**Calculated volume per atom, c/a ratio, shortest interatomic distance and density for crystals of three elements**

What this table holds is the volume per atom, c/a ratio, shortest interatomic distance and density of 10 crystals of three elements. None of it is measured: every value comes from PBEsol calculations run in the unnamed plane-wave code.

| crystal | structure | volume per atom (Å³) | c/a | shortest distance (Å) | density (g/cm³) |
|---|---|---|---|---|---|
| LaMnO3 | R-3c | 11.54 | 2.398 | 1.96 | 6.96 |
| LaWN3 | R-3c | 12.47 | 2.417 | 2.00 | 9.71 |
| YOF | R-3m | 12.90 | 4.986 | 2.25 | 5.32 |
| LaNbO4 | I4_1/a | 13.82 | 2.141 | 1.87 | 5.93 |
| TiGeO3 | R-3 | 14.12 | 3.968 | 1.90 | 3.96 |
| WOF4 | I4 | 17.05 | 0.546 | 1.73 | 4.48 |
| Sn2Rh3S2 | R-3m | 17.35 | 2.358 | 2.29 | 8.35 |
| InMo3Se3 | P6_3/m | 21.29 | 0.511 | 2.59 | 7.13 |
| LaTeCl | P4/nmm | 27.41 | 1.831 | 2.98 | 6.10 |
| In2HgTe4 | I-4 | 34.41 | 1.991 | 2.81 | 6.49 |

Of all the crystals here, the c/a ratio is largest for YOF (4.986) and smallest for InMo3Se3 (0.511). On the whole, the larger the volume per atom, the smaller the c/a ratio, as a rule rather than without fail.

An exception is YOF: its volume per atom is larger than that of LaMnO3 (12.90 Å³ against 11.54 Å³), yet its c/a ratio is larger (4.986 against 2.398). Another exception shows up when you put In2HgTe4 next to WOF4. The volume per atom of In2HgTe4 is larger, 34.41 Å³ to 17.05 Å³, while its c/a ratio is larger, 1.991 to 0.546. WOF4 and Sn2Rh3S2 have nearly the same volume per atom, 17.05 Å³ and 17.35 Å³, yet their c/a ratios are clearly apart, at 0.546 and 2.358.